I calculated the band gap and minimum optical phonon frequency of 15 crystals of space group P3m1 with PBE+D3(BJ), using VASP 6.6.1, and put the results in the table below. The mean atomic mass column comes straight from the chemical formula, not from the calculations.

```
crystal    mean atomic mass (u)  band gap (eV)  min. optical phonon at Γ (cm⁻¹)
ScGaO3                       33           1.73                             97.1
GaAlP2                       40           1.50                             86.1
MgIBr                        77           3.24                             78.4
ScInCS                       51           1.01                             76.0
CuAsPCl                      51           0.28                             50.0
CuSbPCl                      63           0.44                             40.2
MgZnAsCl                     50           0.00                             39.0
Ge2SeS3                      53           0.00                             35.0
MgZnAsI                      73           0.55                             29.1
W2Te3Se                     138           0.62                             28.2
Sc2Te2ICl                    85           0.85                             24.6
Mg2IBr3                      69           3.03                             24.1
Hf3Se2S4                     91           0.49                             20.2
Ag4I3Cl                     106           1.10                             18.1
Be2BiCl                      66           0.00                           -220.7
```

Crystals with a higher minimum optical phonon frequency mostly have a lower mean atomic mass, though not in every case. It doesn't hold for every pair. For MgIBr I get a minimum optical phonon frequency of 78.4 cm⁻¹ and a mean atomic mass of 77 u, for Ge2SeS3 a minimum optical phonon frequency of 35.0 cm⁻¹ and a mean atomic mass of 53 u, so MgIBr has the higher minimum optical phonon frequency but its mean atomic mass is higher. I get the highest minimum optical phonon frequency for ScGaO3, 97.1 cm⁻¹, and the lowest minimum optical phonon frequency for Be2BiCl, -220.7 cm⁻¹. In the table I list imaginary frequencies as negative numbers, so any negative entry means the structure is not stable in this form.